A table of minimum direct gaps for crystals of space group Cm that contain oxygen

The table below collects the minimum direct gaps for 6 crystals of space group Cm that contain oxygen, computed with SCAN in VASP 6.6.1. Before any of these calculations, the crystal structures had been relaxed with PBEsol, which is another method. Mean atomic mass is different: there is no calculation behind it, just the chemical formula.

```
crystal	mean atomic mass (u)	minimum direct gap (eV)
Ta3NbO10	56.8	2.3
AlInO3	38.0	2.7
Ta2NbAsO10	49.3	2.8
Y2VGaO7	37.3	3.3
Mg2Al3InO8	26.6	3.8
YAlO3	32.8	4.3
```

As a rough rule in this table, a larger minimum direct gap goes along with a lower mean atomic mass, with some exceptions. Not every pair fits. With 2.8 eV, Ta2NbAsO10 has a larger minimum direct gap than AlInO3 (2.7 eV), and still its mean atomic mass of 49.3 u is higher than that of AlInO3, 38.0 u.